# Crystals with the spinel structure that contain oxygen compared by lattice parameter a, formation energy and maximum atomic spin moment

This table holds lattice parameter a, formation energy and maximum atomic spin moment for 12 crystals with the spinel structure that contain oxygen. The values come from PBE+U calculations in VASP 6.6.1.

| crystal | a (Å) | formation energy (eV/atom) | max. spin moment of an atom (μB) |
|---|---|---|---|
| BeCo2O4 | 7.73 | -1.82 | 0.00 |
| Ti2MnO4 | 8.65 | -2.93 | 4.50 |
| Ga2CoO4 | 8.46 | -2.02 | 2.71 |
| ZnFe2O4 | 8.54 | -1.75 | 4.30 |
| Ti2CoO4 | 8.53 | -2.75 | 2.54 |
| MnFe2O4 | 8.63 | -1.84 | 4.48 |
| GeNi2O4 | 8.31 | -1.68 | 1.78 |
| Cr2CoO4 | 8.47 | -2.13 | 2.94 |
| BeNi2O4 | 7.90 | -1.51 | 1.44 |
| GaNi2O4 | 8.33 | -1.55 | 1.64 |
| FeNi2O4 | 8.36 | -1.33 | 4.18 |
| ZnCo2O4 | 8.15 | -1.53 | 0.00 |

FeNi2O4 has the highest formation energy in the table (-1.33 eV/atom), and Ti2MnO4 has the lowest (-2.93 eV/atom). As a rule, a larger lattice parameter a goes with a lower formation energy in this table. Compare FeNi2O4 and BeCo2O4: the lattice parameter a is 8.36 Å against 7.73 Å, the formation energy -1.33 eV/atom against -1.82 eV/atom, so FeNi2O4 combines a larger lattice parameter a with a formation energy that is higher. For ZnFe2O4 and Ti2CoO4, the lattice parameter a is close (8.54 Å, 8.53 Å), while the formation energy is not (-1.75 eV/atom, -2.75 eV/atom). Averaged over the 4 crystals that contain nickel, the formation energy is -1.52 eV/atom. The remaining crystals average -2.10 eV/atom.